## A table of density of states near the Fermi level and outward shift of the neighbours for point defects in crystals that contain tin

I calculated the density of states near the Fermi level and outward shift of the neighbours of 13 point defects in crystals that contain tin with PBE. The program used was the unnamed code. The results are collected in the table.

```
crystal     crystal structure                                                       defect  DOS within 0.4 eV of the Fermi level (states/eV per atom)  mean outward shift of neighbours (Å)
GeSn2C                  P-4m2                                  C vacancy, cell of 31 atoms                                                       0.30                                -0.112
Si4Ge3Sn                 P3m1                  Si vacancy (next to 4 Ge), cell of 31 atoms                                                       0.17                                -0.151
Co3Ag3Sn2                R-3m                                 Sn vacancy, cell of 31 atoms                                                       0.90                                -0.029
SiGe4Sn3                 P3m1                          Sn-on-Si antisite, cell of 32 atoms                                                       0.10                                 0.148
Ni7Sn4                  P-6m2           Ni-on-Sn antisite (11-fold site), cell of 33 atoms                                                       0.75                                -0.093
Zr5CuSn3             P6_3/mcm                                 Sn vacancy, cell of 35 atoms                                                       0.90                                -0.070
Mn6SnBi                 P-6m2                  Mn vacancy (12-fold site), cell of 23 atoms                                                       0.98                                 0.020
Si5Ge3SnC3                 Cm                   Si vacancy (site 1 of 5), cell of 23 atoms                                                       0.18                                 0.180
SnP3                     R-3m                           Sn-on-P antisite, cell of 32 atoms                                                       0.22                                 0.180
TaSn2Se3S3                  –            Se vacancy (site 1 of 3), sheet, cell of 26 atoms                                                       0.24                                 0.051
Si5Sn3                    R3m                   Si vacancy (site 2 of 5), cell of 31 atoms                                                       0.15                                -0.176
Ti5SnN6                  C2/m            Sn-on-Ti antisite (site 2 of 3), cell of 24 atoms                                                       0.46                                 0.015
ZrSnTe4                     –  Te vacancy (next to 2 Sn and 1 Zr), sheet, cell of 35 atoms                                                       0.40                                 0.322
```

I could not find a clear trend between the outward shift of the neighbours and the density of states near the Fermi level in this table. The largest outward shift of the neighbours in the table belongs to the Te vacancy in ZrSnTe4 (0.322 Å). The smallest outward shift of the neighbours belongs to the Si vacancy in Si5Sn3 (-0.176 Å).